Calculated values of the mean nearest-neighbour distance, density and formation energy are given below for 11 crystals of space group Immm. They were obtained with r2SCAN, using VASP. No calculation enters the mean atomic mass, which is fixed by the formula of each crystal.

| crystal | mean atomic mass (u) | mean nearest-neighbour distance (Å) | density (g/cm³) | formation energy (eV/atom) |
|---|---|---|---|---|
| CuAgAu2Sn2 | 133.8 | 2.7484 | 11.6 | -0.0434 |
| TiVGe2 | 61.0 | 2.5593 | 6.7 | -0.3015 |
| TaNb2P3 | 76.6 | 2.4892 | 7.8 | -0.6367 |
| OsP2 | 84.1 | 2.4455 | 9.2 | -0.0737 |
| CaS2 | 34.7 | 2.3756 | 2.5 | -1.4882 |
| Y2In3N5 | 59.2 | 2.3531 | 7.3 | -0.7723 |
| ZrW2C3 | 82.5 | 2.1908 | 12.3 | -0.2308 |
| Y2Ga3N5 | 45.7 | 2.1770 | 6.5 | -0.7715 |
| Y2Al3N5 | 32.9 | 2.1235 | 4.9 | -1.3392 |
| IrW3O8 | 72.6 | 1.9824 | 10.7 | -1.7449 |
| SiGeSn2O8 | 38.8 | 1.8587 | 6.3 | -2.0469 |

The mean atomic mass tends to be higher where the density is higher. An exception is provided by Y2In3N5 and TiVGe2. The density is higher for Y2In3N5, at 7.3 g/cm³ compared with 6.7 g/cm³, yet the mean atomic mass of Y2In3N5 is lower, at 59.2 u compared with 61.0 u. Despite the heavier atoms of TiVGe2, its density is lower than that of Y2In3N5. This follows wholly from the larger volume per atom of TiVGe2, which is 15.073 Å³, compared with 13.512 Å³ for Y2In3N5. Among the crystals listed, ZrW2C3 has the highest density, at 12.3 g/cm³, whereas the lowest density, 2.5 g/cm³, belongs to CaS2.